This table gives calculated lattice parameter b and lattice parameter a for 11 crystals of space group C222 that contain gold. The method is PET-MAD-S 1.6, and the program is UPET.

```
crystal      b (Å)  a (Å)
AuPdPb8      12.38  6.830
AuHgSn8      12.27  6.548
AuPdSn8      11.79  6.504
AuPtSn8      11.76  6.500
CuAuSn8      11.90  6.459
Sr2Au3PdGe4  10.33  6.371
Sr2AuPd3Ge4  10.16  6.303
In8CuAu      12.06  6.291
Ca2Au3PdSi4  10.06  6.061
Ca2AuPd3Si4   9.93  5.969
Al8Cu2AgAu    8.49  5.200
```

AuPdPb8 has the largest lattice parameter a in the table, 6.830 Å, and Al8Cu2AgAu has the smallest, at 5.200 Å. There is a tendency for the lattice parameter b to be larger in crystals whose lattice parameter a is larger. The tendency does not hold for AuPtSn8 and In8CuAu. The lattice parameter a of AuPtSn8 is larger (6.500 Å against 6.291 Å), but its lattice parameter b is smaller (11.76 Å against 12.06 Å). The 3 crystals that contain copper have a mean lattice parameter a of 5.983 Å, the others one of 6.386 Å.